Table of defect formation energy, outward shift of the neighbours, gap between filled and empty levels and maximum shift of a host atom for point defects in crystals that contain selenium

The table lists the defect formation energy, outward shift of the neighbours, gap between filled and empty levels and maximum shift of a host atom of 13 point defects in crystals that contain selenium, calculated with r2SCAN in GPAW.

```
crystal,crystal structure,defect,defect formation energy (eV),mean outward shift of neighbours (Å),gap between filled and empty levels (eV),max. shift of a host atom (Å)
GeAsSe,–,"Ge vacancy (site 1 of 2), sheet, cell of 23 atoms",2.6,-0.553,0.872,0.92
Zn3SeS2,P3m1,"Se vacancy (site 2 of 2), cell of 35 atoms",3.7,-0.413,2.010,0.43
NaCuSe,P4/nmm,"Se vacancy, cell of 23 atoms",2.8,-0.387,1.082,1.18
Ge4SnTe3Se2,Cm,"Te vacancy (site 1 of 3), cell of 29 atoms",2.4,-0.295,0.340,1.14
InCuGeSe4,I-4,"Cu-on-In antisite, cell of 35 atoms",2.0,-0.207,0.000,0.23
NaPSe2,C2/m,"P-on-Se antisite (4-fold site), cell of 32 atoms",1.0,-0.136,0.483,0.23
Li2Cu2TeSe,P4mm,"Te vacancy, cell of 23 atoms",2.3,-0.125,1.040,0.30
WTeSe,–,"Te vacancy, sheet, cell of 35 atoms",2.0,-0.102,1.194,0.23
Ga2SeS,–,"S-on-Se antisite, sheet, cell of 36 atoms",-0.3,-0.026,2.657,0.04
PbSe,rock salt,"Pb-on-Se antisite, cell of 32 atoms",1.5,0.082,0.000,0.08
GeSb2Te2Se2,–,"Sb-on-Ge antisite, sheet, cell of 28 atoms",0.4,0.128,0.000,0.13
GeSnSeS,R3m,"Sn vacancy, cell of 27 atoms",0.6,0.136,0.000,0.27
Sn3TeSeS,P3m1,"Sn vacancy (next to 3 S and 3 Se), cell of 23 atoms",0.4,0.192,0.000,0.38
```

Maximum shift of a host atom and defect formation energy mostly rise together: a larger maximum shift of a host atom usually means a higher defect formation energy. Not all crystals follow this. The Sn vacancy in Sn3TeSeS has a larger maximum shift of a host atom than the Cu-on-In antisite in InCuGeSe4 (0.38 Å against 0.23 Å) but a lower defect formation energy (0.4 eV against 2.0 eV). The Se vacancy in NaCuSe has the largest maximum shift of a host atom in the table, 1.18 Å, and the S-on-Se antisite in Ga2SeS the smallest maximum shift of a host atom, 0.04 Å. The defects are neutral, and their energies are for atoms exchanged with the pure elements.